VASP was used with PBEsol to calculate the density, formation energy and minimum direct gap of the 18 crystals of four elements tabulated below. The column giving mean atomic mass is obtained from each formula and is not an outcome of the calculations.

```
crystal,structure,mean atomic mass (u),density (g/cm³),formation energy (eV/atom),minimum direct gap (eV)
Hf2SnPb3O9,P3m1,82.75,9.8,-2.281,2.966
LaHfNO2,Pmma,72.68,8.7,-2.861,1.272
LaNbPb2O6,Amm2,74.22,7.0,-2.270,2.724
Zr2HfSiO8,I-42m,43.08,6.8,-3.403,4.425
Ba3SrTa2O9,P6_3/mmc,67.03,6.8,-3.085,3.913
Mg2Zn3CdO6,Pmmm,37.76,6.1,-1.767,1.246
YSc3In2N6,Amm2,44.79,6.1,-1.246,0.817
LaScAl2O6,R3,33.38,5.3,-3.360,4.501
LaMgScO4,I4mm,38.88,5.3,-3.071,2.876
Y2ZrHfO7,Cm,50.87,5.3,-3.563,4.470
YScAlN3,I4mm,33.81,4.8,-1.551,0.425
Al3InSb2As2,Amm2,73.64,4.5,-0.197,0.290
CsCdAs3O6,R3,51.46,4.3,-1.306,2.638
AlGaIn2P4,Pm,56.28,4.1,-0.330,1.121
CsSeCN,Pnma,59.47,3.6,-0.341,3.742
HfSi2GeO8,C2,36.27,3.5,-2.671,4.539
SiGeP2O,P2_1,35.73,3.2,-0.605,1.204
Na2Li2SO,R3m,17.99,2.0,-1.218,2.253
```

On the whole, minimum direct gap and formation energy move in opposite directions: where the minimum direct gap is larger, the formation energy tends to be lower. CsSeCN and LaHfNO2 go against this tendency. The minimum direct gap of CsSeCN is larger (3.742 eV compared with 1.272 eV), but its formation energy, at -0.341 eV/atom, is higher than the -2.861 eV/atom of LaHfNO2.